The numbers below are calculated, not measured. They give density of states near the Fermi level and work function for 16 films with (110) faces, from vdW-DF2 runs in SIESTA. All crystal structures come from an earlier relaxation with PBEsol.

```
crystal	crystal structure	film	DOS within 0.2 eV of the Fermi level (states/eV per atom)	work function (eV)
Fe2CoNi(110)	Pmmm	8.1 Å	1.05	4.8
Mn2CoPd(110)	P4/mmm	8.3 Å	0.86	4.5
MnFe2NiPt2(110)	P4/mmm	7.6 Å	0.86	4.7
MnCo2Si(110)	Heusler	7.9 Å	0.67	4.7
Nb4WO5(110)	–	10 Å, W at the surface	0.65	4.1
NbO(110)	–	10 Å, Nb at the surface	0.63	3.2
TaNb4O5(110)	–	10 Å, Ta at the surface	0.61	3.4
MnNi(110)	CsCl type	10.1 Å	0.57	4.4
Nb4SbO5(110)	–	10 Å, Sb at the surface	0.55	4.2
TiWSi4(110)	F222	8.1 Å	0.51	4.3
BaZnPdSb2(110)	P4/nmm	9.5 Å	0.41	3.4
NiSi(110)	Pnma	8.4 Å	0.38	4.6
NiSi2(110)	fluorite	9.5 Å	0.31	4.8
NiPtSi2(110)	P4mm	4.6 Å	0.23	4.9
Sn(110)	Ia-3	11.2 Å, H-capped	0.07	4.7
ScN(110)	rock salt	11.1 Å	0.06	3.2
```

The density of states near the Fermi level ranges from 0.06 states/eV per atom for ScN(110) to 1.05 states/eV per atom for Fe2CoNi(110). I see no clear link between density of states near the Fermi level and work function in this table. The 3 crystals that contain cobalt have a mean density of states near the Fermi level of 0.86 states/eV per atom. The others average 0.45 states/eV per atom.